Below are 7 crystals of three elements. For each one the table gives the Poisson's ratio, elastic constant C12 and c-axis Drude plasma energy, as calculated with PBEsol in the unnamed plane-wave code.

\begin{tabular}{lrrrr}
\hline
crystal & structure & Poisson's ratio & C12 (GPa) & c-axis Drude plasma energy (eV) \\
\hline
BaCuSn3 & I4mm & 0.300 & 52 & 2.126 \\
Ti2NbRu3 & P4/mmm & 0.317 & 143 & 2.900 \\
VSiGe & I4mm & 0.192 & 146 & 4.035 \\
LaGa3Pt & I4mm & 0.329 & 66 & 4.094 \\
Nb2VC3 & P-3m1 & 0.231 & 162 & 5.591 \\
NbRuGe & P-6m2 & 0.320 & 228 & 6.742 \\
TaNbC2 & R-3m & 0.228 & 172 & 6.817 \\
\hline
\end{tabular}

On the whole, elastic constant C12 and c-axis Drude plasma energy go together here: where the elastic constant C12 is higher, the c-axis Drude plasma energy is usually higher too. Exceptions exist. For Ti2NbRu3, the elastic constant C12 is 143 GPa and the c-axis Drude plasma energy 2.900 eV, for LaGa3Pt they are 66 GPa and 4.094 eV, so the elastic constant C12 of Ti2NbRu3 is higher while its c-axis Drude plasma energy is lower.

Of all entries, TaNbC2 has the highest c-axis Drude plasma energy at 6.817 eV, and BaCuSn3 has the lowest c-axis Drude plasma energy at 2.126 eV. On average, the c-axis Drude plasma energy is 5.513 eV for the 4 crystals that contain niobium, and 3.418 eV for the others.